Calculated maximum gap near the Fermi level and maximum atomic spin moment of point defects in crystals that contain tellurium

In this exercise we work with 16 point defects in crystals that contain tellurium, whose maximum gap near the Fermi level and maximum atomic spin moment were computed at the r2SCAN level in VASP. The crystal structures used here had previously been relaxed with PBE.

<table>
<tr><th>crystal</th><th>crystal structure</th><th>defect</th><th>max. gap near the Fermi level (eV)</th><th>max. spin moment of an atom (μB)</th></tr>
<tr><td>MgTe</td><td>wurtzite</td><td>Mg-on-Te antisite, −0.5% biaxial strain in the (0001) plane, cell of 36 atoms</td><td>1.24</td><td>0.082</td></tr>
<tr><td>Na2Te</td><td>antifluorite</td><td>Na vacancy, cell of 23 atoms</td><td>2.62</td><td>0.117</td></tr>
<tr><td>Li3SbTe4</td><td>P-43m</td><td>Te-on-Sb antisite, cell of 32 atoms</td><td>0.48</td><td>0.126</td></tr>
<tr><td>Ga2CdTe4</td><td>I-4</td><td>Ga vacancy (site 2 of 2), cell of 34 atoms</td><td>0.49</td><td>0.129</td></tr>
<tr><td>KAlTeSe</td><td>Fmmm</td><td>Pb-doped, cell of 32 atoms</td><td>1.73</td><td>0.139</td></tr>
<tr><td>Zn4TeSe3</td><td>P-43m</td><td>In-doped, cell of 32 atoms</td><td>0.98</td><td>0.206</td></tr>
<tr><td>BiSbTe2Se</td><td>–</td><td>Bi-on-Se antisite, sheet, cell of 20 atoms</td><td>0.44</td><td>0.248</td></tr>
<tr><td>ZnGa2Te4</td><td>I-4</td><td>Ga vacancy (site 2 of 2), cell of 34 atoms</td><td>0.53</td><td>0.263</td></tr>
<tr><td>Be4TeO7</td><td>F-43m</td><td>Be vacancy, cell of 47 atoms</td><td>1.70</td><td>0.278</td></tr>
<tr><td>Cs2Na2TeS</td><td>P4mm</td><td>Sb-doped, cell of 24 atoms</td><td>1.39</td><td>0.289</td></tr>
<tr><td>KLiTe</td><td>P4/nmm</td><td>As-doped, −1% biaxial strain in the (001) plane, cell of 24 atoms</td><td>2.55</td><td>0.296</td></tr>
<tr><td>Cd5HgTe4Se2</td><td>P3m1</td><td>Bi-doped, cell of 36 atoms</td><td>0.23</td><td>0.341</td></tr>
<tr><td>Li2GeTeO6</td><td>R3</td><td>Ge vacancy, cell of 39 atoms</td><td>1.66</td><td>0.536</td></tr>
<tr><td>CsRbTeBr6</td><td>F-43m</td><td>Te vacancy, cell of 35 atoms</td><td>1.06</td><td>0.577</td></tr>
<tr><td>Li2ZrTeO6</td><td>R3</td><td>Zr vacancy, cell of 39 atoms</td><td>2.06</td><td>0.579</td></tr>
<tr><td>Bi2Sb2Te3S3</td><td>–</td><td>Ti-doped, sheet, cell of 20 atoms</td><td>0.79</td><td>0.804</td></tr>
</table>

Within this table, maximum gap near the Fermi level and maximum atomic spin moment show no clear relation. The 3 crystals that contain oxygen have a mean maximum atomic spin moment of 0.464 μB. The others average 0.278 μB. Of all entries, Ti-doped Bi2Sb2Te3S3 shows the largest maximum atomic spin moment (0.804 μB), while the Mg-on-Te antisite in MgTe shows the smallest (0.082 μB).